# Data brief: densities of crystals that contain germanium

Calculations with PBE in CP2K gave the densities of 12 crystals that contain germanium, which are listed in the table. The mean atomic mass in the table was not a calculated result but followed from the formula.

```
crystal      structure  mean atomic mass (u)  density (g/cm³)
Os4GeSn3            R3                148.71            14.12
GeSn2Te3         P-3m1                115.47             6.13
Hf3Cu4Ge2        P-62m                103.88            10.94
NiPtSiGe        Pmn2_1                 88.62             9.98
SiGe4Sn3            R3                 84.34             5.46
Ti2Ta2Si3Ge       Pmm2                 76.81             8.17
SiGe9              R3m                 68.18             4.77
Ge5C              Imm2                 62.53             5.30
Fe3Ge         P6_3/mmc                 60.04             8.16
Si4Ge3Sn          P3m1                 56.12             3.97
Si3Ge4             R3m                 53.54             3.97
HfSi2GeO8         C222                 36.27             5.63
```

A higher mean atomic mass tended to go with a higher density. An exception appeared between SiGe4Sn3 and Fe3Ge. The mean atomic mass was 84.34 u for SiGe4Sn3 and 60.04 u for Fe3Ge, but the density was 5.46 g/cm³ and 8.16 g/cm³, so the density of SiGe4Sn3 was lower. SiGe4Sn3 was less dense than Fe3Ge even though its atoms were heavier. The reason was that they took up more room, with a volume per atom of 25.64 Å³ against 12.22 Å³. Density is the mean atomic mass divided by the volume per atom, so the extra room more than offset the heavier atoms. The mean density was 5.99 g/cm³ for the 7 crystals that contain silicon and 8.93 g/cm³ for all other entries.